Listed below are the outward shift of the neighbours and maximum atomic spin moment of 15 point defects in crystals that contain manganese. All values are calculated, with r2SCAN as the method and the unnamed code as the program.

```
crystal,crystal structure,defect,mean outward shift of neighbours (Å),max. spin moment of an atom (μB)
BaMn2Sb2,I4/mmm,"Sb vacancy, cell of 24 atoms",-0.29,4.3
MnMoO4,P2/c,"Mo vacancy, cell of 23 atoms",0.05,2.9
MnPd2,Pnma,"Pd vacancy (site 2 of 2), cell of 23 atoms",-0.03,4.2
Sc2MnPt9,P4/mmm,"Mn-on-Pt antisite (site 1 of 4), cell of 24 atoms",-0.02,4.2
Mn2ZnO6,P-31m,"O vacancy, cell of 26 atoms",0.28,2.4
MnCO3,R-3c,"C vacancy, cell of 39 atoms",0.41,4.3
MnPt5P,P4/mmm,"Mn vacancy, cell of 27 atoms",-0.02,4.3
MgMnCr4Se8,F-43m,"Se vacancy (next to 3 Cr and 1 Mn), cell of 27 atoms",0.22,4.4
MnInCu4,P6_3mc,"In-on-Cu antisite (site 2 of 2), cell of 36 atoms",0.09,4.3
MnHgO3,cubic perovskite,"Mn vacancy, cell of 39 atoms",0.09,2.3
MnPt8,I4/mmm,"Mn-on-Pt antisite (next to 1 Mn and 11 Pt), cell of 27 atoms",-0.03,4.1
Sc2MnSe4,spinel,"Sc vacancy, cell of 27 atoms",0.07,4.2
MnZnNi6,P4/mmm,"Ni vacancy (site 1 of 2), cell of 31 atoms",-0.02,3.7
MnCr2O4,spinel,"O vacancy (site 2 of 2), cell of 27 atoms",-0.08,4.0
Li2MnN2,P-3m1,"Mn vacancy, cell of 44 atoms",0.15,2.7
```

Within this set of crystals, the outward shift of the neighbours gives no reliable indication of the maximum atomic spin moment. Averaged over the 5 crystals that contain oxygen, the maximum atomic spin moment is 3.2 μB. For the remaining crystals the mean is 4.0 μB. The maximum atomic spin moment ranges from 2.3 μB for the Mn vacancy in MnHgO3 to 4.4 μB for the Se vacancy in MgMnCr4Se8.